# The Young's modulus, Debye temperature and density of crystals that contain ruthenium from calculations

In this section we compare 11 crystals that contain ruthenium. With SevenNet-0 in SevenNet, we calculate their Young's modulus, Debye temperature and density, which the table lists.

```
crystal     structure  Young's modulus (GPa)  elastic Debye temperature (K)  density (g/cm³)
CoNi2RuSi8        R3m                     44                         244.98             5.08
Al4Ni2PtRu       R-3m                     91                         282.28             8.26
AlRhRu           Pmmm                     99                         284.17             7.44
Al4Ni2RhRu       R-3m                    106                         335.46             6.93
Al5Co3Ru2       P-6m2                    113                         365.58             6.05
CoPt2RuSi4         Pm                    122                         296.19             9.84
NbAlRu2        P4/mmm                    140                         323.57             9.03
Ni2PtRu3         Pmma                    151                         292.04            12.75
Ba2TaRuO6       Fm-3m                    158                         383.26             7.84
Ba2RuSnO6      P4/mmm                    177                         432.81             6.93
NiPtRhRu         Pmmm                    204                         324.85            13.89
```

- The Young's modulus ranges from 44 GPa for CoNi2RuSi8 up to 204 GPa for NiPtRhRu.
- As a rule, the table shows a higher Debye temperature for crystals whose Young's modulus is higher.
- Ni2PtRu3 does not follow this trend. Its Young's modulus is higher than that of Al4Ni2RhRu (151 GPa against 106 GPa), but its Debye temperature is lower (292.04 K against 335.46 K).
- Likewise, NbAlRu2 does not follow the tendency when we compare it with Al5Co3Ru2. Its Young's modulus is higher, 140 GPa against 113 GPa, but its Debye temperature is lower, 323.57 K against 365.58 K.
- If we split the table, the 3 crystals that contain cobalt reach a mean Young's modulus of 93 GPa, and the rest reach 141 GPa.

Calculations of this kind do not show whether all of these crystals can be made, and some of them exist only on paper.